## Calculated density and volume per atom of crystals of four elements

Listed below are the density and volume per atom of 8 crystals of four elements. The numbers come from calculations with PBEsol as the method and VASP as the code. Unlike the other columns, the mean atomic mass needs no calculation. It is fixed by the chemical formula.

```json
[
  {"crystal": "Mg3Zn4InPt4", "structure": "Pmm2", "density (g/cm³)": 10.59, "mean atomic mass (u)": 102, "volume per atom (Å³)": 16.1},
  {"crystal": "Mn6GaInN2", "structure": "P4/mmm", "density (g/cm³)": 8.31, "mean atomic mass (u)": 54, "volume per atom (Å³)": 10.8},
  {"crystal": "Ba3SrBi2O9", "structure": "P-3m1", "density (g/cm³)": 7.12, "mean atomic mass (u)": 71, "volume per atom (Å³)": 16.5},
  {"crystal": "Ba2MnFeO6", "structure": "P4/mmm", "density (g/cm³)": 6.68, "mean atomic mass (u)": 48, "volume per atom (Å³)": 12.0},
  {"crystal": "Fe2NiMo2Si4", "structure": "P3m1", "density (g/cm³)": 6.44, "mean atomic mass (u)": 53, "volume per atom (Å³)": 13.6},
  {"crystal": "BaMnSbP", "structure": "I4/mmm", "density (g/cm³)": 5.76, "mean atomic mass (u)": 86, "volume per atom (Å³)": 24.9},
  {"crystal": "LaYB4C4", "structure": "P4/m", "density (g/cm³)": 4.96, "mean atomic mass (u)": 32, "volume per atom (Å³)": 10.7},
  {"crystal": "Mg2Zn3Se4S", "structure": "R3m", "density (g/cm³)": 4.25, "mean atomic mass (u)": 59, "volume per atom (Å³)": 23.2}
]
```

In the volume per atom column, the top value is found for BaMnSbP and the bottom value for LaYB4C4, 24.9 Å³ and 10.7 Å³ respectively. Crystals with a higher mean atomic mass tend to have a larger volume per atom as well. The mean atomic mass of Mg3Zn4InPt4 is higher than that of Mg2Zn3Se4S, 102 u compared with 59 u, and still its volume per atom is smaller: 16.1 Å³ for Mg3Zn4InPt4, 23.2 Å³ for Mg2Zn3Se4S.